**Crystals that contain vanadium: longitudinal speed of sound, transverse speed of sound and maximum zone-centre phonon frequency without LO shift**

Calculations with PET-OMAD-S in UPET supplied the longitudinal speed of sound, transverse speed of sound and maximum zone-centre phonon frequency without LO shift for the 8 crystals that contain vanadium listed here. The column for mean atomic mass stands apart from the others, since it is obtained from the formula alone.

```
crystal   structure  longitudinal speed of sound (km/s)  mean atomic mass (u)  transverse speed of sound (km/s)  max. phonon at Γ, no LO shift (cm⁻¹)
Ta2NbVC4       Pmm2                               6.777                    69                               3.8                                714.15
V2WP3         P-62c                               6.925                    63                               4.1                                457.32
V2WMoSi8       Cmm2                               7.772                    51                               4.8                                424.78
TiVW2O8        Cmm2                               7.209                    50                               3.8                                773.41
VGaC2            Cm                               6.986                    36                               3.4                                843.55
V4C3O          Cmmm                               8.947                    32                               5.1                                789.71
YVB4           Pmmm                               8.606                    31                               5.3                                934.15
VPO4         I4_1/a                               7.954                    24                               3.9                                929.54
```

The spread in maximum zone-centre phonon frequency without LO shift is bounded by V2WMoSi8, at 424.78 cm⁻¹, and YVB4, at 934.15 cm⁻¹. The table points to an inverse tendency: the mean atomic mass mostly declines as the maximum zone-centre phonon frequency without LO shift grows. The trend fails for Ta2NbVC4 against V2WMoSi8: Ta2NbVC4 leads in maximum zone-centre phonon frequency without LO shift (714.15 cm⁻¹ against 424.78 cm⁻¹), but its mean atomic mass is higher (69 u against 51 u). The 3 crystals that contain tungsten have a mean maximum zone-centre phonon frequency without LO shift of 551.84 cm⁻¹, the others one of 842.22 cm⁻¹.